The values in the table were not taken from experiment but calculated with MACE-MPA-0 in MACE: they gave the Poisson's ratio, density and formation energy of 16 crystals of three elements.

| crystal | Poisson's ratio | density (g/cm³) | formation energy (eV/atom) |
|---|---|---|---|
| Si8SnC (R3m) | 0.331 | 3.0 | 0.253 |
| CoNiRu2 (Pmmm) | 0.286 | 10.7 | 0.182 |
| CoNiRu (Pmm2) | 0.280 | 10.0 | 0.114 |
| Si4SnC5 (I-4) | 0.213 | 4.2 | -0.031 |
| AlIn2As3 (P3m1) | 0.320 | 4.9 | -0.294 |
| GaCuS2 (P6_3/mmc) | 0.364 | 4.2 | -0.387 |
| AlCu2Pt (I-4m2) | 0.352 | 10.9 | -0.490 |
| Al2CS (P-4m2) | 0.283 | 2.7 | -0.601 |
| TaVB4 (Pmma) | 0.180 | 9.0 | -0.696 |
| RhIrO4 (Cmmm) | 0.349 | 9.0 | -0.953 |
| Ti4C3N (Pm-3m) | 0.208 | 5.0 | -1.108 |
| InCuO2 (R-3m) | 0.366 | 6.1 | -1.276 |
| Ti3CrN4 (Pm-3m) | 0.267 | 5.7 | -1.434 |
| Hf6CN5 (C2/m) | 0.271 | 13.6 | -1.725 |
| MgBe3O4 (Pm) | 0.279 | 2.9 | -2.744 |
| Sc2ZrO5 (Cmc2_1) | 0.315 | 3.9 | -3.638 |

We found no clear connection between Poisson's ratio and formation energy among these crystals. A useful comparison was that of Al2CS with MgBe3O4. Their Poisson's ratios of 0.283 and 0.279 were almost equal, while their formation energies of -0.601 eV/atom and -2.744 eV/atom were not.